Computed values of gap between filled and empty levels and maximum atomic spin moment for point defects in crystals that contain tungsten

For 7 point defects in crystals that contain tungsten, the gap between filled and empty levels and maximum atomic spin moment were obtained from LAK calculations carried out with VASP, and the results are collected in the following table. The underlying structures are those obtained from an earlier relaxation with PBEsol.

| crystal | crystal structure | defect | gap between filled and empty levels (eV) | max. spin moment of an atom (μB) |
|---|---|---|---|---|
| WO3 | ReO3 type | O interstitial, cell of 33 atoms | 0.0 | 1.60 |
| W3MoO12 | P4mm | W vacancy (site 2 of 3), cell of 31 atoms | 0.0 | 0.38 |
| MnWO4 | P2/c | Nb-doped, cell of 24 atoms | 0.0 | 4.30 |
| WMoO6 | P4mm | 16.7% N | 0.0 | 0.50 |
| ZnCdW2O8 | P2 | W vacancy (6-fold site), cell of 23 atoms | 0.0 | 1.08 |
| K2WO4 | C2/m | V-doped, cell of 28 atoms | 0.3 | 0.36 |
| WMo2Se6 | – | Mo-on-Se antisite (next to 2 Mo and 1 W), sheet, cell of 27 atoms | 0.6 | 1.93 |

Within this set, the maximum atomic spin moment does not follow the gap between filled and empty levels in any recognizable way. Of all the entries, Nb-doped MnWO4 shows the largest maximum atomic spin moment (4.30 μB) and V-doped K2WO4 the smallest (0.36 μB).